Below are 16 crystals that contain iridium with their transverse speed of sound, formation energy, Young's modulus and longitudinal speed of sound, each calculated with PET-OMat-S using UPET.

| crystal | transverse speed of sound (km/s) | formation energy (eV/atom) | Young's modulus (GPa) | longitudinal speed of sound (km/s) |
|---|---|---|---|---|
| Cu2AgIr (P2/m) | 2.1 | 0.2163 | 143.68 | 4.34 |
| Ni3IrRu4 (Fmm2) | 3.0 | 0.1103 | 292.39 | 5.71 |
| CoIr3W2 (R-3m) | 2.9 | 0.1086 | 412.46 | 5.21 |
| Co9RhIr2 (P-62m) | 3.0 | 0.0368 | 273.84 | 5.40 |
| Co9Rh2Ir (P-62m) | 3.1 | 0.0365 | 268.21 | 5.53 |
| NiIr3 (P4/mmm) | 3.0 | 0.0210 | 424.71 | 5.18 |
| NbPtIrW5 (Pmm2) | 2.3 | -0.0565 | 264.14 | 4.75 |
| Ir3TeSe5 (Cm) | 2.2 | -0.2961 | 115.57 | 3.93 |
| NiPdIrSi6 (Imm2) | 1.9 | -0.3616 | 65.41 | 5.26 |
| PdIr3Ge4 (Pm) | 2.3 | -0.3696 | 176.57 | 4.46 |
| Co3IrSi4 (Pm) | 3.4 | -0.5513 | 242.01 | 6.27 |
| Ni3PdIr2Si3 (Amm2) | 2.6 | -0.5629 | 206.18 | 5.34 |
| Pd4Ir4Si7Ge (Pm) | 2.7 | -0.6120 | 192.54 | 5.17 |
| VIrSi (P-62m) | 2.8 | -0.6123 | 222.01 | 5.40 |
| SrIrAs (P6_3/mmc) | 1.8 | -0.6787 | 71.19 | 3.74 |
| Al4RhIr3 (Im-3m) | 2.9 | -0.9887 | 260.96 | 5.42 |

NiIr3 shows the highest Young's modulus in the table, at 424.71 GPa, while NiPdIrSi6 shows the lowest Young's modulus, at 65.41 GPa. The table shows a tendency for the transverse speed of sound to be higher when the Young's modulus is higher. CoIr3W2 runs against this trend. Its Young's modulus is higher than that of Co3IrSi4 (412.46 GPa against 242.01 GPa), yet its transverse speed of sound is lower (2.9 km/s against 3.4 km/s). NbPtIrW5 and VIrSi also break the tendency. The Young's modulus of NbPtIrW5 is higher (264.14 GPa against 222.01 GPa), but its transverse speed of sound is lower, at 2.3 km/s against 2.8 km/s. A mean Young's modulus of 299.13 GPa holds for the 4 crystals that contain cobalt, against 202.95 GPa for the rest.